### Minimum direct gaps of crystals that contain oxygen

Using HSE06@PBE in GPAW 26.7.0, we obtained the minimum direct gaps of 11 crystals that contain oxygen. The table shows them. Before these calculations, all structures had been relaxed with PBEsol. The mean atomic mass is not a calculated result. It follows from the formula.

```
crystal    structure  mean atomic mass (u)  minimum direct gap (eV)
LaAsO4        I4_1/a                  46.3                      6.2
ZrHf2O6         C222                  60.5                      6.2
RbNbWO6         Imma                  50.9                      4.7
ZrSi2GeO8       Imm2                  29.0                      4.6
AlSbO4       P-42_1m                  35.5                      4.2
HfSiGe2O8       Cmmm                  40.0                      4.2
BSbO4       I4_1/amd                  32.8                      3.5
Ca2NbBiO6       Pmm2                  47.8                      3.1
SiGePb2O8         P3                  53.6                      3.0
LiGaO2        P4/mmm                  27.2                      2.8
LiAuRe2O8        I-4                  58.7                      2.5
```

Here, knowing the minimum direct gap says little about the mean atomic mass.